Values of density of states near the Fermi level, Fermi velocity, volume per atom and density for 7 crystals of space group P3m1. They were calculated in GPAW 26.7.0 with LDA.

| crystal | DOS within 0.2 eV of the Fermi level (states/eV per atom) | mean Fermi velocity (×10⁵ m/s) | volume per atom (Å³) | density (g/cm³) |
|---|---|---|---|---|
| InAuSe2 | 0.19 | 3.52 | 26.699 | 7.30 |
| NbBiCl | 0.57 | 4.18 | 22.334 | 8.36 |
| GePbTeC | 0.23 | 12.53 | 20.537 | 8.48 |
| CuHgO2 | 0.75 | 2.02 | 13.175 | 9.33 |
| WMoGeC | 0.36 | 4.62 | 12.498 | 12.11 |
| MnFePt | 1.27 | 3.29 | 11.695 | 14.48 |
| MoSiC2 | 0.31 | 3.55 | 11.249 | 5.46 |

- The highest density of states near the Fermi level is that of MnFePt, at 1.27 states/eV per atom. The lowest density of states near the Fermi level is that of InAuSe2, at 0.19 states/eV per atom.
- Density and density of states near the Fermi level tend to rise together. Where the density is higher, the density of states near the Fermi level is mostly higher.
- An example that breaks the trend is InAuSe2, whose density of 7.30 g/cm³ is higher than the 5.46 g/cm³ of MoSiC2, but whose density of states near the Fermi level of 0.19 states/eV per atom is lower than the 0.31 states/eV per atom of MoSiC2.
- Crystals that contain carbon number 3. On average their density of states near the Fermi level is 0.30 states/eV per atom. For the remaining crystals it is 0.69 states/eV per atom.